**Maximum zone-centre phonon frequency without LO shift, minimum direct gap and minimum optical phonon frequency calculated for crystals of space group P-3m1**

I calculated the maximum zone-centre phonon frequency without LO shift, minimum direct gap and minimum optical phonon frequency of 6 crystals of space group P-3m1 with MS2, using VASP 6.6.1, and collected the results in the following table.

```
crystal,"max. phonon at Γ, no LO shift (cm⁻¹)",minimum direct gap (eV),min. optical phonon at Γ (cm⁻¹)
Cs2PtC2,1834.1,1.3,25.5
KTlBr2,128.5,3.6,30.3
Rb2PtC2,1829.3,1.1,37.9
La2O3,440.0,4.2,101.5
Li2HfN2,657.7,2.9,190.0
Li2ZrN2,636.2,2.6,193.7
```

I found that a higher maximum zone-centre phonon frequency without LO shift usually went together with a smaller minimum direct gap. An exception to this was Cs2PtC2: its maximum zone-centre phonon frequency without LO shift (1834.1 cm⁻¹) was higher than that of Rb2PtC2 (1829.3 cm⁻¹), but its minimum direct gap (1.3 eV) was larger than that of Rb2PtC2 (1.1 eV). At the top end, the minimum direct gap of La2O3 was 4.2 eV. At the bottom end was Rb2PtC2, with a minimum direct gap of 1.1 eV.